### Crystals that contain hafnium: elastic constant C33 and elastic constant C44

This table holds calculated values of elastic constant C33 and elastic constant C44 for 10 crystals that contain hafnium. The calculations used SevenNet-0 and were run in SevenNet. No calculation was needed for the mean atomic mass, which follows from the formula.

```
crystal	structure	C33 (GPa)	mean atomic mass (u)	C44 (GPa)
ZrHfTaN3	P3m1	365	82.11	115.92
ZrHfC2O8	I-4m2	531	35.14	109.86
BaSrHfTiO6	P4/nmm	302	54.73	93.29
BaSrHfSnO6	P4/nmm	291	61.81	81.64
ZrHfW2N4	P-3m1	682	86.68	70.31
HfSi2SnO8	I-4	258	40.11	68.19
Hf2P	P-62m	211	129.32	67.04
ZrHf2CN	R3m	252	94.84	35.89
ZrHfCd2O6	P4/mmm	286	59.05	28.80
HfNbIn2Si2	P-3m1	189	92.87	4.84
```

The elastic constant C44 and the elastic constant C33 tend to move together. Where the elastic constant C44 is higher, the elastic constant C33 is mostly higher too. Compare ZrHfTaN3 and ZrHfW2N4: the elastic constant C44 is 115.92 GPa for ZrHfTaN3 and 70.31 GPa for ZrHfW2N4, while the elastic constant C33 is 365 GPa and 682 GPa. Against the tendency, the elastic constant C33 of ZrHfTaN3 is lower. Averaged over the 5 crystals that contain zirconium, the elastic constant C33 is 423 GPa. The remaining crystals average 250 GPa.